# Crystals of two elements, calculated product of resistivity and mean free path, volume per atom and Drude plasma energy

The following table gives product of resistivity and mean free path, volume per atom and Drude plasma energy for 9 crystals of two elements. These are calculated values, obtained with VASP 6.6.1 at the PBE level.

```
crystal	structure	resistivity × mean free path (×10⁻¹⁶ Ω m²)	volume per atom (Å³)	Drude plasma energy (eV)
TiTe2	CdI2 type	25.420	28.06	2.9
Ti3Ni	Cu3Au type	8.228	15.23	3.7
AgPd	Pmmm	11.107	16.45	4.9
LuHg	CsCl type	12.144	24.46	5.1
TiRu3	Immm	7.908	14.33	5.2
FeNi3	Cu3Au type	8.464	11.12	5.9
Cu3Rh	R-3m	8.019	12.68	6.5
Ag3Ge	Cu3Au type	9.748	17.89	7.4
CuSn	NiAs type	9.086	19.38	8.1
```

On the whole, crystals with a larger volume per atom also have a larger product of resistivity and mean free path. Compare TiRu3 with FeNi3: volume per atom 14.33 Å³ against 11.12 Å³, product of resistivity and mean free path 7.908 ×10⁻¹⁶ Ω m² against 8.464 ×10⁻¹⁶ Ω m². Here the larger volume per atom comes with a smaller product of resistivity and mean free path, contrary to the tendency.